The numbers in this table are calculated, not measured: Poisson's ratio and minimum optical phonon frequency for 13 crystals that contain niobium, from PBE runs in the unnamed code.

```
crystal     structure  Poisson's ratio  min. optical phonon at Γ (cm⁻¹)
Ba2ZrNbO6       Fm-3m           0.2699                              102
KLaNb2O6       P4/mmm           0.2960                               43
NbN         NiAs type           0.2440                              169
Ta2Nb3N5        P-6m2           0.2167                               89
TaNbN2         P4/mmm           0.3315                             -301
Li2TaNbO6          R3           0.2477                              139
BaSrNb2O6      P4/mmm           0.2804                               67
NbWMo2        Heusler           0.3065                              180
NbAlCo2        P4/mmm           0.2954                              161
TiNbAl2Ru4       R-3m           0.2991                              140
NbVW2            P2/m           0.3535                              139
TiNbSi2          Pmmm           0.3108                              -70
Na2TaNbO6        P4/m           0.1861                             -152
```

In this table, Poisson's ratio and minimum optical phonon frequency don't show any clear relation. A close match in Poisson's ratio doesn't mean a close minimum optical phonon frequency. Compare NbWMo2 (0.3065, 180 cm⁻¹) with TiNbSi2 (0.3108, -70 cm⁻¹).

In the phonon table below, any negative frequency is an imaginary frequency. Where one shows up, the structure isn't stable as it is.